### On the Fermi velocity and density of states near the Fermi level of crystals that contain nitrogen

This table holds calculated Fermi velocity and density of states near the Fermi level for 7 crystals that contain nitrogen, obtained with r2SCAN+rVV10 in VASP 6.6.1. All structures had first been relaxed with PBEsol.

| crystal | mean Fermi velocity (×10⁵ m/s) | DOS within 0.2 eV of the Fermi level (states/eV per atom) |
|---|---|---|
| GaBSbN (Pmm2) | 9.3 | 0.2 |
| ZrNbCN (P4/mmm) | 8.2 | 0.3 |
| WMoN2 (P-6m2) | 6.5 | 0.5 |
| WN (C2/m) | 6.5 | 0.2 |
| WMoN2 (Pmm2) | 5.6 | 0.5 |
| NbMoN2 (Pmm2) | 4.7 | 0.4 |
| MoN (wurtzite) | 4.0 | 0.7 |

Of all entries, the Fermi velocity was highest for GaBSbN (9.3 ×10⁵ m/s) and lowest for MoN (4.0 ×10⁵ m/s). A higher Fermi velocity tended to go with a lower density of states near the Fermi level. This did not hold for ZrNbCN and WN. ZrNbCN had a higher Fermi velocity (8.2 ×10⁵ m/s, against 6.5 ×10⁵ m/s for WN), and yet its density of states near the Fermi level was higher: 0.3 states/eV per atom against 0.2 states/eV per atom. Taken as a group, the 4 crystals that contain molybdenum averaged 5.2 ×10⁵ m/s in Fermi velocity, the remaining ones 8.0 ×10⁵ m/s.